**The minimum direct gap, ionisation energy and electron affinity of sheets that contain selenium compared**

Here we look at 10 sheets that contain selenium. Their minimum direct gap, ionisation energy and electron affinity, given in the table, come from calculations with LDA carried out in GPAW. The calculations were done on structures relaxed beforehand with a separate method, r2SCAN+D3(BJ).

```
crystal                     form  minimum direct gap (eV)  ionisation energy (eV)  electron affinity (eV)
HfSe2                   4 layers                     1.22                    5.72                    5.38
ZrSn3Se8                2 layers                     0.19                    6.14                    5.96
Hf2Se3S                 2 layers                     0.55                    5.86                    5.39
ZrHf2Se2S4              2 layers                     0.81                    6.15                    5.43
In4Se3S                 2 layers                     1.07                    5.71                    4.68
BiSbSe3                 3 layers                     0.29                    5.62                    5.36
AlSe                    3 layers                     2.09                    5.10                    3.86
ZrHfSe3S                3 layers                     0.44                    5.89                    5.51
Zr2HfSe6            single layer                     1.13                    5.82                    5.34
Sb2TeSe2    parallel, Se over Se                     0.80                    5.33                    4.75
```

Broadly speaking, the crystals with a larger electron affinity are also those with a higher ionisation energy, though the link is a tendency rather than a rule. HfSe2 and Zr2HfSe6 go against this tendency. HfSe2 has the larger electron affinity (5.38 eV against 5.34 eV), yet its ionisation energy is lower: 5.72 eV against 5.82 eV. The ionisation energy is highest for ZrHf2Se2S4, at 6.15 eV, and lowest for AlSe, at 5.10 eV.